We computed effective electron mass, volume per atom and band gap with r2SCAN in VASP for 14 crystals that contain lanthanum, and the table gives the results. The mean atomic mass simply comes from the formula and is not an output of the calculations.

| crystal | structure | electron mass (mₑ) | volume per atom (Å³) | mean atomic mass (u) | band gap (eV) |
|---|---|---|---|---|---|
| LaLuAl2O6 | I-42m | 0.674 | 10.4 | 46.4 | 4.353 |
| LaYZr2O7 | Imma | 0.823 | 13.8 | 47.5 | 3.930 |
| LaYAl2O6 | I-42m | 0.623 | 10.5 | 37.8 | 4.180 |
| La2BeSb2Te | P-6m2 | 0.572 | 39.0 | 109.7 | 0.917 |
| NaLi2LaP2 | P-3m1 | 0.489 | 19.1 | 39.6 | 1.045 |
| LaGaO3 | R-3c | 0.486 | 11.8 | 51.3 | 4.389 |
| LaScO3 | C2/m | 1.051 | 16.3 | 46.4 | 3.425 |
| LaTaPb2O6 | C2/m | 0.378 | 15.6 | 83.0 | 2.323 |
| LaTaSn2O6 | R-3 | 0.499 | 15.4 | 65.3 | 2.863 |
| La2LuAl3O9 | P-3m1 | 0.521 | 10.5 | 45.2 | 3.866 |
| LaZrNO2 | I2_12_12_1 | 0.674 | 14.2 | 55.2 | 2.657 |
| Li3LaAsP | P3m1 | 0.343 | 18.6 | 44.3 | 0.855 |
| NaLaCo4O8 | F-43m | 1.174 | 10.8 | 37.5 | 1.670 |
| LaLuSc2O6 | P4/mmm | 0.662 | 13.0 | 50.0 | 3.185 |

On the whole, a crystal with a larger band gap usually has a smaller volume per atom. The tendency does not hold for LaScO3 compared with NaLaCo4O8. Although the band gap of LaScO3 is larger, at 3.425 eV against 1.670 eV, its volume per atom of 16.3 Å³ is larger than the 10.8 Å³ of NaLaCo4O8. Taking the 11 crystals that contain oxygen on their own gives a mean volume per atom of 12.9 Å³, against 25.6 Å³ for the others. At one end of the volume per atom range we find La2BeSb2Te with 39.0 Å³, and at the other end LaLuAl2O6 with 10.4 Å³.